**Overview of crystals that contain antimony with calculated effective hole mass and density**

The values in this table come from PBEsol calculations in VASP and cover the effective hole mass and density of 13 crystals that contain antimony.

\begin{tabular}{lrrr}
\hline
crystal & structure & hole mass (mₑ) & density (g/cm³) \\
\hline
SbO2 & C2/c & 1.265 & 6.67 \\
Cu3SbS3 & R3c & 0.718 & 5.40 \\
LiSbTe2 & Fd-3m & 0.393 & 5.83 \\
Mg2ZnAl3Sb3Te3 & Cm & 0.200 & 4.30 \\
Al2Ga5InSb2P6 & Fmm2 & 0.182 & 4.33 \\
AlGa3SbP3 & R3m & 0.177 & 4.22 \\
Ga6SbAsP4 & Cm & 0.146 & 4.71 \\
Al3Ga4SbAs6 & I-4m2 & 0.135 & 4.67 \\
Ga3InSbP3 & Cm & 0.119 & 4.80 \\
Al2InSb3 & P3m1 & 0.113 & 4.77 \\
Li4Zn4Sb3P & P-43m & 0.111 & 4.89 \\
Ga5SbAs2P2 & I-4m2 & 0.101 & 5.00 \\
Al3Ga4Sb7 & R3m & 0.067 & 4.97 \\
\hline
\end{tabular}

Of all entries, SbO2 reaches the highest density (6.67 g/cm³), while AlGa3SbP3 shows the lowest (4.22 g/cm³). Across these crystals, knowing the effective hole mass tells little about the density. Among the 6 crystals that contain aluminium, the mean density is 4.54 g/cm³, against 5.33 g/cm³ for all other entries.